Density and volume per atom of crystals that contain titanium

Values: density and volume per atom of 12 crystals that contain titanium, obtained from CHGNet 0.3.0 calculations run in the chgnet package. No calculation is needed for the mean atomic mass: the formula gives it.

<table>
<tr><th>crystal</th><th>structure</th><th>mean atomic mass (u)</th><th>density (g/cm³)</th><th>volume per atom (Å³)</th></tr>
<tr><td>TiVC2</td><td>R-3m</td><td>30.7</td><td>5.348</td><td>9.535</td></tr>
<tr><td>HfTi3AlN3</td><td>P-3m1</td><td>48.9</td><td>6.726</td><td>12.070</td></tr>
<tr><td>TiWO5</td><td>Pmma</td><td>44.5</td><td>6.106</td><td>12.110</td></tr>
<tr><td>Li2TiWO6</td><td>Pmm2</td><td>34.2</td><td>4.682</td><td>12.114</td></tr>
<tr><td>SrTiO3</td><td>I4/mcm</td><td>36.7</td><td>4.971</td><td>12.259</td></tr>
<tr><td>TiSiGe</td><td>F222</td><td>49.5</td><td>5.411</td><td>15.199</td></tr>
<tr><td>TiPdGe</td><td>P-62m</td><td>75.6</td><td>7.908</td><td>15.883</td></tr>
<tr><td>TiGa3</td><td>I4/mmm</td><td>64.3</td><td>6.669</td><td>15.999</td></tr>
<tr><td>TiMo</td><td>Cmmm</td><td>71.9</td><td>7.424</td><td>16.085</td></tr>
<tr><td>TiAu</td><td>CsCl type</td><td>122.4</td><td>11.730</td><td>17.330</td></tr>
<tr><td>Ti3Sn</td><td>P6_3/mmc</td><td>65.6</td><td>6.045</td><td>18.013</td></tr>
<tr><td>TiO2</td><td>C2</td><td>26.6</td><td>1.739</td><td>25.415</td></tr>
</table>

The density ranges from 1.739 g/cm³ for TiO2 to 11.730 g/cm³ for TiAu. Crystals with a higher mean atomic mass mostly have a higher density as well. Compare Ti3Sn and HfTi3AlN3: the mean atomic mass is 65.6 u against 48.9 u, so higher for Ti3Sn, but the density of Ti3Sn, 6.045 g/cm³, is lower than the 6.726 g/cm³ of HfTi3AlN3. Ti3Sn has heavier atoms than HfTi3AlN3, yet is less dense. The reason is the room they take up, 18.013 Å³ per atom against 12.070 Å³. Mean density: 4.375 g/cm³ for the 4 crystals that contain oxygen, 7.158 g/cm³ for the rest.